Screening results: density of states near the Fermi level and maximum shift of a host atom for point defects in crystals that contain nitrogen

This table brings together the density of states near the Fermi level and maximum shift of a host atom of 10 point defects in crystals that contain nitrogen. The numbers come from calculations with PBEsol in Quantum ESPRESSO 7.5.

```
crystal,crystal structure,defect,DOS within 0.4 eV of the Fermi level (states/eV per atom),max. shift of a host atom (Å)
TaNb3N4,C2,"Ta-on-Nb antisite (site 2 of 2), cell of 32 atoms",0.104,0.0
ZrHf5Al2N2,Cm,"Zr-on-Hf antisite (site 3 of 5), cell of 30 atoms",0.509,0.0
ZrHfN2,P4/mmm,"Hf-on-Zr antisite, cell of 32 atoms",0.298,0.0
ZrHf3N4,Pm-3m,"N vacancy (next to 4 Hf and 2 Zr), cell of 31 atoms",0.328,0.0
VMoN2,P-3m1,"Mo-on-V antisite, cell of 36 atoms",0.450,0.0
ZrTiN2,R-3m,"Zr-on-Ti antisite, cell of 28 atoms",0.378,0.1
Hf3TiC2N2,R3m,"Hf vacancy (site 3 of 3), cell of 31 atoms",0.180,0.1
TiMoN2,P-3m1,"B interstitial, cell of 37 atoms",0.300,0.1
Zr6CN5,P-3m1,"Zr vacancy (site 2 of 3), cell of 35 atoms",0.258,0.1
Ta2Mo2CN3,P3m1,"Mo vacancy (site 2 of 2), cell of 31 atoms",0.383,0.1
```

The density of states near the Fermi level spans from 0.104 states/eV per atom for the Ta-on-Nb antisite in TaNb3N4 up to 0.509 states/eV per atom for the Zr-on-Hf antisite in ZrHf5Al2N2. There is no clear link between the maximum shift of a host atom and the density of states near the Fermi level in these results.